Results for crystals that contain selenium: Debye temperature, formation energy and Young's modulus

For 7 crystals that contain selenium, we calculated the Debye temperature, formation energy and Young's modulus with PET-OMAD-S, using UPET. The results are collected in the following table.

\begin{tabular}{lrrr}
\hline
crystal & elastic Debye temperature (K) & formation energy (eV/atom) & Young's modulus (GPa) \\
\hline
Zr3HfSi4Se2S2 (I4mm) & 445.70 & -1.234 & 190 \\
Ge3PbSe4 (Pm-3m) & 242.85 & -0.252 & 74 \\
GaInSe2 (P4/mmm) & 209.69 & -0.391 & 53 \\
ZnHgSiSe2S2 (C2) & 229.30 & -0.485 & 53 \\
Cd5SeS4 (Cm) & 203.17 & -0.617 & 44 \\
Ga2TeSeS (Cc) & 216.52 & -0.516 & 43 \\
Cd5TeSe2S2 (Imm2) & 187.19 & -0.541 & 42 \\
\hline
\end{tabular}

In this table, the formation energy and the Young's modulus show no clear relation. Of all crystals here, Zr3HfSi4Se2S2 comes out with the lowest formation energy, -1.234 eV/atom. At the other end is Ge3PbSe4, with -0.252 eV/atom.